Table of minimum direct gap and mean nearest-neighbour distance for films with (11-20) faces

7 films with (11-20) faces were calculated with PBEsol in VASP 6.6.1. The table gives their minimum direct gap and mean nearest-neighbour distance.

| crystal | crystal structure | film | minimum direct gap (eV) | mean nearest-neighbour distance (Å) |
|---|---|---|---|---|
| SrCd2SbP(11-20) | – | 9 Å, P at the surface | 0.52 | 2.750 |
| ZnCd4Te5(11-20) | R3m | 6.8 Å | 1.55 | 2.719 |
| Y2CoAgSb2(11-20) | R3m | 4.6 Å | 0.18 | 2.589 |
| ZnCd3Se2S2(11-20) | R3m | 10.3 Å | 1.48 | 2.461 |
| ZnCdSeS(11-20) | R3m | 6.1 Å | 1.82 | 2.357 |
| In2CS(11-20) | R3m | 3.8 Å | 1.55 | 2.207 |
| LaLuO3(11-20) | P3m1 | 3.7 Å | 3.03 | 2.138 |

The mean nearest-neighbour distance and the minimum direct gap tend to move in opposite directions across the table. Compare ZnCd4Te5(11-20) with ZnCd3Se2S2(11-20): mean nearest-neighbour distance 2.719 Å and 2.461 Å, minimum direct gap 1.55 eV and 1.48 eV. Here the larger mean nearest-neighbour distance comes with the larger minimum direct gap. The minimum direct gap ranges from 0.18 eV for Y2CoAgSb2(11-20) to 3.03 eV for LaLuO3(11-20).